This table summarises the formation energy and lattice parameter c of 7 crystals of space group Aem2. Each value comes from an HSE06 calculation run in the unnamed plane-wave code. These results say nothing about whether every crystal listed can actually be made. Some are known only as calculated structures.

```
crystal     formation energy (eV/atom)  c (Å)
CdCu2SiTe4                       −0.21  12.23
CdCu2SnTe4                       −0.28  12.44
VMoSi2Ge2                        −0.30   7.98
Hf3TaSiC                         −0.44   8.76
ZrCdCu2Te4                       −0.44  12.53
Hf3TaSiGe                        −0.72   9.23
Li2HgSiSe4                       −0.83  11.08
```

The largest lattice parameter c in the table belongs to ZrCdCu2Te4, at 12.53 Å, and the smallest to VMoSi2Ge2, at 7.98 Å. No clear trend links the formation energy to the lattice parameter c across this set. The mean lattice parameter c is 12.40 Å among the 3 crystals that contain cadmium and 9.26 Å among the rest.